# Table of volume per atom, elastic constant C11, Young's modulus and minimum optical phonon frequency for crystals that contain bismuth

This section collects volume per atom, elastic constant C11, Young's modulus and minimum optical phonon frequency for 15 crystals that contain bismuth. All values are my own MACE-MPA-0 results from MACE.

| crystal | volume per atom (Å³) | C11 (GPa) | Young's modulus (GPa) | min. optical phonon at Γ (cm⁻¹) |
|---|---|---|---|---|
| Mg3BiAs2P (P-6m2) | 29.84 | 64.11 | 28.01 | 36 |
| NaHf2BiO6 (R3) | 13.75 | 231.59 | 172.94 | 93 |
| Na3Bi2PS6 (P-3m1) | 22.71 | 87.40 | 64.33 | −244 |
| Cr3Co3Bi2 (P-6m2) | 15.21 | 52.17 | 46.87 | 74 |
| Th2BiIO2 (P4mm) | 22.52 | 128.34 | 88.81 | 75 |
| ScRuBi2O6 (R3) | 13.52 | 178.42 | 106.93 | 63 |
| RbBiSe2 (R-3m) | 33.09 | 55.42 | 43.78 | 45 |
| NiReBi (half-Heusler) | 18.36 | 158.17 | 40.39 | 87 |
| MgTiBi2O6 (R-3) | 12.80 | 200.94 | 152.65 | 74 |
| NiPdBi2 (P-3m1) | 21.43 | 116.74 | 80.48 | 77 |
| Sr4Bi2O (I4/mmm) | 32.02 | 79.18 | 63.66 | 53 |
| NiAuBi2 (P-3m1) | 23.08 | 112.63 | 71.71 | 71 |
| La3BiCl4O4 (I4mm) | 19.77 | 136.03 | 63.67 | 76 |
| SrMnPbBi (I4/mmm) | 30.11 | 51.33 | 39.44 | 19 |
| Cu3BiTe4 (I-42m) | 29.49 | 46.90 | 21.66 | 41 |

The minimum optical phonon frequency is highest for NaHf2BiO6 and lowest for Na3Bi2PS6. On the whole, the elastic constant C11 rises with the minimum optical phonon frequency, though not for every pair. The tendency does not hold for Cr3Co3Bi2 and Na3Bi2PS6. Although Cr3Co3Bi2 has the higher minimum optical phonon frequency, 74 cm⁻¹ compared with −244 cm⁻¹, its elastic constant C11 of 52.17 GPa is lower than the 87.40 GPa of Na3Bi2PS6. Cr3Co3Bi2 and Th2BiIO2 have nearly the same minimum optical phonon frequency (74 cm⁻¹ and 75 cm⁻¹) but clearly different elastic constant C11 (52.17 GPa and 128.34 GPa).

I report imaginary phonon frequencies with a minus sign in the table. A structure with such a mode is not stable in this form.